# Calculated change in volume per atom, distance to the site's neighbours and maximum gap near the Fermi level of point defects in crystals that contain barium

For 10 point defects in crystals that contain barium we compute the change in volume per atom, distance to the site's neighbours and maximum gap near the Fermi level with PBEsol, using SIESTA, and collect the results in the table below.

| crystal | crystal structure | defect | change in volume (%) | mean distance to neighbours (Å) | max. gap near the Fermi level (eV) |
|---|---|---|---|---|---|
| Ba2LaNbO6 | C2/m | Cl-doped, cell of 30 atoms | 3.306 | 2.5250 | 3.1 |
| BaSrHf2O6 | Cmmm | 16.7% N | 2.067 | 2.1404 | 2.4 |
| Ba2ZnMoO6 | Fm-3m | N-doped, cell of 40 atoms | 0.239 | 1.9345 | 1.6 |
| Ba2H3NO6 | P-62m | Sr-doped, cell of 24 atoms | -3.680 | 2.7777 | 2.3 |
| BaLaAlS4 | P2_1/m | Si-doped, cell of 28 atoms | -1.128 | 2.1370 | 1.4 |
| BaZrO3 | I4/mcm | 8.33% Cl | 5.404 | 2.4331 | 2.8 |
| BaWO4 | I4_1/a | Cs-doped, cell of 24 atoms | 3.817 | 2.9116 | 4.4 |
| Ba3Zr2O7 | I4/mmm | 7.14% Cl | 3.615 | 2.5122 | 3.2 |
| Ba3Hf2SnO9 | P-3m1 | N-doped, cell of 30 atoms | 0.699 | 2.1338 | 2.9 |
| Ba2SrZr3O9 | P4/mmm | La-doped, cell of 30 atoms | -0.427 | 2.8798 | 3.2 |

The table shows a general tendency for the distance to the site's neighbours to rise as the maximum gap near the Fermi level rises. N-doped Ba3Hf2SnO9 and Sr-doped Ba2H3NO6 depart from the trend. With a maximum gap near the Fermi level of 2.9 eV, N-doped Ba3Hf2SnO9 exceeds Sr-doped Ba2H3NO6 (2.3 eV), yet the distance to the site's neighbours of N-doped Ba3Hf2SnO9, 2.1338 Å, is smaller than that of Sr-doped Ba2H3NO6, 2.7777 Å. For the maximum gap near the Fermi level, Cs-doped BaWO4 marks the upper end of the table at 4.4 eV, and Si-doped BaLaAlS4 marks the lower end at 1.4 eV.